# Crystals of space group P3m1 that contain sulfur: minimum direct gaps

I ran PBE calculations in GPAW with local orbitals for 19 crystals of space group P3m1 that contain sulfur, and the table collects the resulting minimum direct gaps. The mean atomic mass in the table follows from the formula alone, not from any calculation.

```
crystal,mean atomic mass (u),minimum direct gap (eV)
Mg2SeS,40,2.639
Mg2BeSeS2,33,2.396
Zn2BeSeS2,47,1.840
MgZn2SeS2,50,1.643
MgZnSeS,50,1.610
MgZnCdS3,50,1.593
MgZn5Cd2S8,52,1.584
Mg4Te2SeS,58,1.496
Zn3CdS4,55,1.486
MgCd2SeS2,65,1.381
Zn2SeS,60,1.348
Zn2Pb2TeS3,96,1.332
MgCdSeS,62,1.320
CdZnS2,60,1.298
Zn2CdHgS4,72,0.656
ZnCd2SeS2,72,0.613
Zn4Te2SeS,78,0.408
Mg2Zn2TeS3,50,0.306
SnPb2SeS2,113,0.230
```

The largest minimum direct gap in the table belongs to Mg2SeS, at 2.639 eV, and the smallest to SnPb2SeS2, at 0.230 eV. As a rule of thumb, the mean atomic mass and the minimum direct gap pull in opposite directions here: where the mean atomic mass is higher, the minimum direct gap tends to be smaller. The tendency does not hold for MgCd2SeS2 compared with Mg2Zn2TeS3. Although the mean atomic mass of MgCd2SeS2 is higher (65 u against 50 u), its minimum direct gap, 1.381 eV, is larger than the 0.306 eV of Mg2Zn2TeS3. If I separate the 10 crystals that contain magnesium from the others, their mean minimum direct gap comes to 1.597 eV, compared with 1.023 eV.